The table below lists the mean nearest-neighbour distance, minimum optical phonon frequency and density of 20 crystals of space group Amm2 that contain silver, calculated with MACE-MPA-0 in MACE 0.3.16.

| crystal | mean nearest-neighbour distance (Å) | min. optical phonon at Γ (cm⁻¹) | density (g/cm³) |
|---|---|---|---|
| Na12In2CuAgO8 | 2.18 | 35.3 | 2.99 |
| Na12CuAgHg2O8 | 2.20 | -32.6 | 3.60 |
| Al2Ni2CuAg | 2.46 | -45.8 | 6.06 |
| Ta2Ag2P3Cl3 | 2.50 | 46.4 | 6.62 |
| La2Al4Ni3Ag3 | 2.63 | 59.0 | 6.69 |
| La2Al4Ag3Pd3 | 2.74 | 53.3 | 7.24 |
| Ga2NiAg | 2.51 | 39.0 | 7.41 |
| CoAgC2 | 1.75 | -156.1 | 7.43 |
| In2Ni2CuAg | 2.56 | 36.9 | 7.99 |
| Ga2FeAg | 2.60 | 46.9 | 8.16 |
| Ag8SbAs3 | 2.80 | 41.3 | 8.40 |
| NiCu4AgSn2 | 2.68 | 61.4 | 9.09 |
| Co2Cu3AgSn2 | 2.62 | 39.6 | 9.30 |
| Ni3Ag3Sn2 | 2.70 | 44.4 | 9.46 |
| In2Ag8AuSb | 2.93 | 34.9 | 9.98 |
| Ag3Ru3Mo2 | 2.64 | 31.2 | 10.84 |
| Ag2AuSn | 2.97 | 35.3 | 11.28 |
| La2Ag3Pt3 | 2.89 | 50.3 | 11.43 |
| Ag3Au3Sn2 | 2.95 | 31.4 | 12.21 |
| In3Ni5AgAu7 | 2.68 | 26.7 | 13.32 |

A higher density mostly goes with a larger mean nearest-neighbour distance in this table. Compare Co2Cu3AgSn2 and La2Al4Ag3Pd3: the density is 9.30 g/cm³ for Co2Cu3AgSn2 and 7.24 g/cm³ for La2Al4Ag3Pd3, so Co2Cu3AgSn2 has the higher density. Its mean nearest-neighbour distance, however, is smaller: 2.62 Å against 2.74 Å. Averaged over the 4 crystals that contain gold, the density is 11.70 g/cm³, compared with 7.67 g/cm³ for the remaining crystals.

In the table, a negative phonon frequency denotes an imaginary frequency. Its presence shows that the structure is not stable in this form.